Listed below are 11 crystals of space group I4/mmm with their mean nearest-neighbour distance, density and density of states near the Fermi level. The values were calculated in Quantum ESPRESSO 7.5 at the LDA level. The mean atomic mass was obtained from the formula of each crystal, not from the calculations.

\begin{tabular}{lrrrr}
\hline
crystal & mean nearest-neighbour distance (Å) & density (g/cm³) & DOS within 0.2 eV of the Fermi level (states/eV per atom) & mean atomic mass (u) \\
\hline
TiAl3 & 2.6718 & 3.535 & 0.4 & 32.2 \\
Al2SeO2 & 2.1020 & 4.608 & 0.1 & 33.0 \\
CaNi2Si2 & 2.4110 & 4.910 & 0.6 & 42.7 \\
YSc2N3 & 2.1937 & 5.092 & 0.0 & 36.8 \\
ZrTi2N3 & 2.0716 & 6.300 & 0.4 & 38.2 \\
LaCo2Si2 & 2.4121 & 6.821 & 0.7 & 62.6 \\
ScCu2 & 2.6017 & 6.846 & 0.4 & 57.3 \\
ScAg2 & 2.8432 & 8.318 & 0.4 & 86.9 \\
ScAu2 & 2.8216 & 14.052 & 0.3 & 146.3 \\
NbAu2 & 2.7948 & 16.163 & 0.7 & 162.3 \\
TaAu2 & 2.7888 & 19.188 & 0.7 & 191.6 \\
\hline
\end{tabular}

The mean nearest-neighbour distance ranged from 2.0716 Å for ZrTi2N3 to 2.8432 Å for ScAg2. Where the mean atomic mass was higher, the mean nearest-neighbour distance was usually larger too. CaNi2Si2 and TiAl3 went against this. With a mean atomic mass of 42.7 u, CaNi2Si2 exceeded TiAl3, at 32.2 u, yet the mean nearest-neighbour distance of CaNi2Si2 was 2.4110 Å and thus smaller than the 2.6718 Å of TiAl3. The mean nearest-neighbour distance showed no steady trend down the group in the series ScCu2 2.6017 Å, ScAg2 2.8432 Å, ScAu2 2.8216 Å.